## Band gap, density, formation energy and mean nearest-neighbour distance of crystals of space group P-42m

For 7 crystals of space group P-42m I computed the band gap, density, formation energy and mean nearest-neighbour distance with PBE in VASP, and the results are collected in the table below.

<table>
<tr><th>crystal</th><th>band gap (eV)</th><th>density (g/cm³)</th><th>formation energy (eV/atom)</th><th>mean nearest-neighbour distance (Å)</th></tr>
<tr><td>Zn3Al5Au4</td><td>0.00</td><td>8.274</td><td>−0.328</td><td>2.6131</td></tr>
<tr><td>Hf2TiVO8</td><td>0.16</td><td>7.678</td><td>−3.076</td><td>1.9143</td></tr>
<tr><td>AlGaIn2N4</td><td>0.68</td><td>5.898</td><td>−0.357</td><td>1.9977</td></tr>
<tr><td>GaInB2N4</td><td>1.76</td><td>5.787</td><td>−0.161</td><td>1.7581</td></tr>
<tr><td>In4SbAs2P</td><td>0.00</td><td>5.193</td><td>−0.182</td><td>2.6668</td></tr>
<tr><td>Al6GaBN8</td><td>3.27</td><td>3.635</td><td>−1.147</td><td>1.8213</td></tr>
<tr><td>Li6WSiS8</td><td>0.00</td><td>1.946</td><td>−0.981</td><td>2.2775</td></tr>
</table>

Crystals with a larger mean nearest-neighbour distance tend to have a smaller band gap, though the trend is not strict. This does not hold for AlGaIn2N4 and Hf2TiVO8: the mean nearest-neighbour distance of AlGaIn2N4 is larger (1.9977 Å compared with 1.9143 Å), but its band gap is larger, 0.68 eV against 0.16 eV.